For 12 films with (010) faces, I calculated the band gap, electron affinity and ionisation energy with PBE in Quantum ESPRESSO 7.5. The results are in the table below. Before these calculations, the structures were relaxed with PBEsol.

```
crystal	crystal structure	film	band gap (eV)	electron affinity (eV)	ionisation energy (eV)
GeSnO4(010)	Cmmm	13.1 Å	1.0	6.4	7.42
HfTiO4(010)	P2_1/m	7.7 Å	3.9	3.5	7.42
HfSnO4(010)	Cmmm	13.6 Å	1.9	5.4	7.31
HfSiO4(010)	Cmmm	16.3 Å	1.5	5.5	6.99
ZrHfO4(010)	P2_1/m	6.9 Å	4.4	2.4	6.82
Nb2O5(010)	Pmmn	6.4 Å	1.9	3.9	5.75
Ta2O5(010)	Cmmm	19.5 Å	1.0	4.6	5.58
Al2InP3(010)	Imm2	17.8 Å	1.0	4.5	5.50
MgCd3O4(010)	Amm2	13.0 Å	0.6	4.9	5.48
Si3GeBr(010)	–	13 Å, H-capped, Br at the surface	0.5	4.8	5.25
CdAs(010)	–	8 Å, As at the surface	0.7	3.9	4.55
Ba2CuO3(010)	Immm	8.2 Å	0.7	2.4	3.09
```

The band gap ranges from 0.5 eV for Si3GeBr(010) to 4.4 eV for ZrHfO4(010). There is a general tendency for the band gap to be larger where the ionisation energy is higher.

An exception can be seen in GeSnO4(010), whose ionisation energy (7.42 eV) is higher than that of ZrHfO4(010) (6.82 eV), while its band gap (1.0 eV) is smaller than that of ZrHfO4(010) (4.4 eV). A further exception concerns Si3GeBr(010) and Ba2CuO3(010): Si3GeBr(010) has the higher ionisation energy of the two (5.25 eV against 3.09 eV), yet its band gap is smaller than that of Ba2CuO3(010) (0.5 eV against 0.7 eV). Averaged over the 4 crystals that contain hafnium, the band gap is 2.9 eV. For the remaining crystals it is 0.9 eV.